For each of 10 crystals of space group P-6m2 that contain arsenic, the table gives the Debye temperature and lattice parameter a as calculated with r2SCAN in the unnamed code.

```
crystal	elastic Debye temperature (K)	a (Å)
Mo2BAs	550.27	3.1141
Mo2AsN	546.60	3.0489
Mo2AsP	533.61	3.2831
Nb2AsP	509.47	3.3772
Ta2AsP	421.71	3.3589
Mo2SbAs	415.89	3.4339
RbGe2AsBr2	197.93	4.0586
RbSr2AsBr2	192.43	4.4761
RbSn2AsBr2	166.77	4.2540
RbPb2AsBr2	152.60	4.3345
```

Values of Debye temperature range from 152.60 K for RbPb2AsBr2 to 550.27 K for Mo2BAs. As a tendency, a larger lattice parameter a goes with a lower Debye temperature. Mo2BAs and Mo2AsN run against this: Mo2BAs has the larger lattice parameter a (3.1141 Å against 3.0489 Å), yet its Debye temperature is higher, 550.27 K against 546.60 K. The mean Debye temperature is 177.43 K over the 4 crystals that contain bromine and 496.26 K over the remainder.